**Crystals that contain tin: calculated mean nearest-neighbour distance and density**

Using LAK in VASP, we computed the mean nearest-neighbour distance and density of 14 crystals that contain tin. The table summarizes what came out. The mean atomic mass is listed for reference only. It is taken from the formula and was not calculated.

```
crystal           structure  mean atomic mass (u)  mean nearest-neighbour distance (Å)  density (g/cm³)
CaSnO3     cubic perovskite                  41.4                                2.183             5.24
GeSnO4              P-42_1m                  42.6                                1.937             6.50
GeSnO4                 Cmmm                  42.6                                1.931             6.51
Ca3SnO                Pm-3m                  51.0                                2.631             3.69
ZnSnN2               Pmn2_1                  53.0                                2.047             6.24
ZnSnN2               Pmc2_1                  53.0                                2.074             6.33
Si3Ge3SnC              Pmm2                  54.1                                2.249             4.43
SrSn2PbO6             P-6m2                  62.8                                2.239             6.75
Si4Ge7Sn3               R3m                  69.8                                2.494             4.53
SiSn                    R3m                  73.4                                2.572             4.30
Si5Sn7                 P3m1                  80.9                                2.619             4.50
CsSnBr3    cubic perovskite                  98.3                                3.183             4.02
SnSe              rock salt                  98.8                                3.085             5.59
HfPdSn         half-Heusler                 134.5                                2.776            10.18
```

Sorting by mean nearest-neighbour distance and by mean atomic mass gives broadly similar orders, since crystals with a larger mean nearest-neighbour distance tend to have a higher mean atomic mass. Ca3SnO and SrSn2PbO6 go against this tendency. The mean nearest-neighbour distance of Ca3SnO (2.631 Å) is larger than that of SrSn2PbO6 (2.239 Å), yet its mean atomic mass (51.0 u) is lower than the mean atomic mass of SrSn2PbO6 (62.8 u). CaSnO3 and ZnSnN2 (Pmn2_1) form a further exception. CaSnO3 has 2.183 Å for its mean nearest-neighbour distance and ZnSnN2 (Pmn2_1) has 2.047 Å, so the mean nearest-neighbour distance of CaSnO3 is larger. Even so, CaSnO3 has a mean atomic mass of 41.4 u, which is lower than the 53.0 u of ZnSnN2 (Pmn2_1).